Computed Debye temperature, shear modulus and Fermi velocity of crystals of the Cu3Au type

Here we have 12 crystals of the Cu3Au type, and the table gives their Debye temperature, shear modulus and Fermi velocity as we calculate them with r2SCAN in VASP.

```
crystal  elastic Debye temperature (K)  shear modulus (GPa)  mean Fermi velocity (×10⁵ m/s)
MnAg3                              246                 32.9                           9.129
TaIr3                              437                224.1                           6.521
NbIr3                              458                218.1                           6.510
MnCu3                              341                 45.8                           6.348
LaIn3                              226                 31.1                           6.193
ZrIr3                              403                164.5                           5.334
NiAu3                              149                 20.7                           4.825
Co3Ni                              477                 90.8                           3.734
Co3Au                              380                 86.9                           3.706
Pd3Pt                              253                 48.7                           2.757
Ti3Hg                              331                 54.5                           2.251
TiNi3                              531                105.7                           2.141
```

We find no clear link between Fermi velocity and Debye temperature across this table. The 3 crystals that contain nickel have a mean Fermi velocity of 3.567 ×10⁵ m/s, and the others have one of 5.417 ×10⁵ m/s.